**Results for films that contain strontium: minimum direct gap, ionisation energy and electron affinity**

The table covers 6 films that contain strontium. Its columns give the minimum direct gap, ionisation energy and electron affinity. Every value comes from a calculation with LDA in SIESTA. The structures used here come from an earlier relaxation with r2SCAN.

```
crystal,crystal structure,film,minimum direct gap (eV),ionisation energy (eV),electron affinity (eV)
SrBi2O6(11-20),P-31m,11.1 Å,0.687,6.967,6.28
Sr2Ca2BiSbO(100),I4mm,9.5 Å,0.472,2.409,1.94
Ba2Sr2P2O(100),I4/mmm,4.8 Å,1.532,1.776,0.33
Sr4MgZnN4(100),Cmmm,5.4 Å,0.280,2.568,2.29
Sr2HfSnO6(100),I4/m,8.5 Å,2.435,6.056,3.64
Sr2SeS(110),P4/mmm,15.5 Å,2.430,4.358,1.93
```

The electron affinity is largest for SrBi2O6(11-20) and smallest for Ba2Sr2P2O(100). The values are 6.28 eV and 0.33 eV. Where the ionisation energy is higher, the electron affinity is mostly larger too. Sr2SeS(110) and Sr2Ca2BiSbO(100) break the tendency. With 4.358 eV, the ionisation energy of Sr2SeS(110) is higher than the 2.409 eV of Sr2Ca2BiSbO(100). Its electron affinity, 1.93 eV, is smaller than the 1.94 eV of Sr2Ca2BiSbO(100).